The table lists the band gap, elastic constant C44, transverse speed of sound and elastic constant C11 of 6 crystals that contain bromine, calculated with PBEsol in the unnamed plane-wave code.

| crystal | structure | band gap (eV) | C44 (GPa) | transverse speed of sound (km/s) | C11 (GPa) |
|---|---|---|---|---|---|
| Cs2AuPBr6 | P4/mmm | 0.000 | 8.97 | 1.61 | 74 |
| CuBr | zinc blende | 0.429 | 18.94 | 1.53 | 64 |
| RbSr2AsBr2 | P-6m2 | 0.510 | 12.99 | 1.84 | 44 |
| AgBr | zinc blende | 0.886 | 6.29 | 0.85 | 39 |
| Cs2SnBr6 | Fm-3m | 1.272 | 7.75 | 1.16 | 17 |
| Na3CrBr6 | P-31c | 1.673 | 7.36 | 1.35 | 26 |

A higher elastic constant C11 tends to go with a smaller band gap. One exception is Na3CrBr6. Its elastic constant C11 is higher than that of Cs2SnBr6, 26 GPa against 17 GPa, but its band gap is larger, 1.673 eV against 1.272 eV. The band gap ranges from 0.000 eV for Cs2AuPBr6 to 1.673 eV for Na3CrBr6. Band gaps from PBEsol usually lie below experiment.